# Computed defect formation energy, outward shift of the neighbours and maximum shift of a host atom of point defects in crystals that contain tungsten

Listed here are 10 point defects in crystals that contain tungsten with their defect formation energy, outward shift of the neighbours and maximum shift of a host atom. These are calculated values, obtained with PET-OMAD-S+D3(BJ) in UPET, not measurements.

```
crystal     crystal structure                                            defect  defect formation energy (eV)  mean outward shift of neighbours (Å)  max. shift of a host atom (Å)
WMoSe4                  P-3m1                Se-on-W antisite, cell of 36 atoms                           4.3                                 0.104                           0.15
WSeS                        –                S vacancy, sheet, cell of 35 atoms                           3.6                                −0.022                           0.10
W4Se7S                   P3m1   S-on-W antisite (site 2 of 4), cell of 36 atoms                           4.3                                 0.051                           0.09
W2Mo2Se5S3                 Pm         S vacancy (site 1 of 3), cell of 23 atoms                           3.9                                −0.034                           0.07
WS2                         –                S vacancy, sheet, cell of 35 atoms                           2.3                                −0.007                           0.07
WMo3S8                  P-6m2                       W vacancy, cell of 47 atoms                           6.2                                −0.044                           0.07
WMo3Se4S4                P3m1  Se-on-S antisite (site 2 of 4), cell of 36 atoms                           0.7                                 0.042                           0.05
W2SeS3                   P3m1  Se-on-S antisite (site 2 of 3), cell of 24 atoms                           0.7                                 0.022                           0.02
W2Se3S                   P3m1  S-on-Se antisite (site 3 of 3), cell of 24 atoms                          −0.7                                −0.021                           0.02
WMoSe2S2                 P3m1                W-on-Mo antisite, cell of 24 atoms                           0.3                                 0.002                           0.01
```

Among these crystals the defect formation energy is highest for the W vacancy in WMo3S8 and lowest for the S-on-Se antisite in W2Se3S, with values of 6.2 eV and −0.7 eV. As a rule, crystals with a higher defect formation energy also have a larger maximum shift of a host atom, though the tendency is not strict. One exception is the W vacancy in WMo3S8. Its defect formation energy is higher than that of the S vacancy in WSeS (6.2 eV against 3.6 eV), yet its maximum shift of a host atom is smaller (0.07 Å against 0.10 Å).